The density of states near the Fermi level and work function of 15 films that contain tungsten are given below. Each value is a calculated result. The calculations used optB86b-vdW in VASP. The structures used here come from a relaxation with PBEsol.

| crystal | crystal structure | film | DOS within 0.2 eV of the Fermi level (states/eV per atom) | work function (eV) |
|---|---|---|---|---|
| W3Si5Ge(010) | Fmm2 | 20.5 Å | 0.373 | 4.52 |
| WMoSi4(010) | Cmmm | 11.7 Å | 0.386 | 4.62 |
| W3Si4Ge2(100) | Fmm2 | 4.6 Å | 0.648 | 4.86 |
| TiWSi2Ge2(110) | F222 | 8.2 Å | 0.599 | 4.40 |
| WMo(010) | Cmmm | 8.9 Å | 0.802 | 4.95 |
| Nb2W(001) | Fmmm | 20.6 Å | 0.887 | 4.66 |
| V3WC2(10-10) | – | 10 Å, W at the surface | 0.592 | 4.29 |
| WSiC2(11-20) | P3m1 | 9.3 Å | 0.348 | 4.76 |
| Nb2WMo2(0001) | R-3m | 13.8 Å | 0.780 | 4.09 |
| TaWSi3Ge(010) | Amm2 | 9.2 Å | 0.550 | 4.49 |
| WSiGe(100) | I4mm | 11.4 Å | 0.528 | 5.05 |
| Nb2WB6(11-20) | – | 9 Å, W at the surface | 0.406 | 5.48 |
| WMoSi2Ge2(100) | C2/m | 16.0 Å | 0.417 | 4.60 |
| NbWC2(110) | P4/mmm | 4.4 Å | 0.547 | 4.09 |
| TaWSi4(010) | Cmmm | 4.0 Å | 1.098 | 4.59 |

The density of states near the Fermi level does not follow the work function in any clear way here. Compare WMoSi4(010) with TaWSi4(010). Their work functions are close, 4.62 eV and 4.59 eV. Their densities of states near the Fermi level are not, 0.386 states/eV per atom and 1.098 states/eV per atom. The highest density of states near the Fermi level belongs to TaWSi4(010), with 1.098 states/eV per atom. The lowest belongs to WSiC2(11-20), with 0.348 states/eV per atom.